**Crystals of space group P-6 with their computed density of states near the Fermi level and volume per atom**

The table below lists the density of states near the Fermi level and volume per atom of 14 crystals of space group P-6. All values were calculated with r2SCAN in VASP.

| crystal | DOS within 0.2 eV of the Fermi level (states/eV per atom) | volume per atom (Å³) |
|---|---|---|
| NbV2N3 | 0.26 | 10.1 |
| Nb3Co3Si2Ge | 0.64 | 13.6 |
| Ta2VN3 | 0.19 | 10.7 |
| NbMo2N3 | 0.76 | 11.0 |
| Ba2CuS3 | 1.02 | 34.6 |
| Ir6Si2Ge | 0.93 | 14.3 |
| Pd6Si2Ge | 0.20 | 14.5 |
| Pt6SiGe2 | 0.19 | 15.2 |
| Ti6FeTeS | 0.90 | 15.8 |
| Ta2NbP3 | 0.38 | 17.9 |
| Pt6Si2Ge | 0.19 | 14.9 |
| Pd3Pt3Si2Ge | 0.19 | 14.7 |
| Ni3Pd3Si2Ge | 0.25 | 12.8 |
| Pt6Si2Pb | 0.19 | 16.0 |

Of all entries, Ba2CuS3 has the largest volume per atom (34.6 Å³) and NbV2N3 has the smallest volume per atom (10.1 Å³). Within this table, the volume per atom and the density of states near the Fermi level look unrelated.

For the 3 entries that contain nitrogen, the volume per atom averages 10.6 Å³. For all other entries the average is 16.8 Å³. Ti6FeTeS and Pt6Si2Pb have nearly the same volume per atom (15.8 Å³ and 16.0 Å³), but their densities of states near the Fermi level differ clearly: 0.90 states/eV per atom against 0.19 states/eV per atom.